The table below gives the density of states near the Fermi level, change in volume per atom and distance to the site's neighbours of 6 point defects in crystals that contain nitrogen, calculated with PBEsol in VASP.

| crystal | crystal structure | defect | DOS within 0.4 eV of the Fermi level (states/eV per atom) | change in volume (%) | mean distance to neighbours (Å) |
|---|---|---|---|---|---|
| Ti3Zn3N | Fd-3m | O-doped, cell of 28 atoms | 0.70 | 0.08 | 2.13 |
| TaMo3N4 | C2/m | 16.7% W | 0.42 | 0.19 | 2.18 |
| TaNb2CN2 | P-6m2 | W-doped, cell of 24 atoms | 0.34 | -0.70 | 2.21 |
| Ti2NbCN2 | Imm2 | 25% P | 0.38 | 10.12 | 2.40 |
| Ta2Mo2CN3 | P3m1 | 12.5% Bi | 0.40 | 3.87 | 2.40 |
| Na3N | P6/mmm | 25% O | 0.13 | -0.67 | 2.51 |

Crystals with a higher density of states near the Fermi level tend, on the whole, to have a smaller distance to the site's neighbours. For Ta2Mo2CN3 with 12.5% Bi and W-doped TaNb2CN2 the tendency is reversed. The density of states near the Fermi level is 0.40 states/eV per atom for Ta2Mo2CN3 with 12.5% Bi and 0.34 states/eV per atom for W-doped TaNb2CN2, while the distance to the site's neighbours is 2.40 Å and 2.21 Å, so that the distance to the site's neighbours of Ta2Mo2CN3 with 12.5% Bi is larger despite its higher density of states near the Fermi level. The highest density of states near the Fermi level belongs to O-doped Ti3Zn3N (0.70 states/eV per atom), and the lowest density of states near the Fermi level to Na3N with 25% O (0.13 states/eV per atom).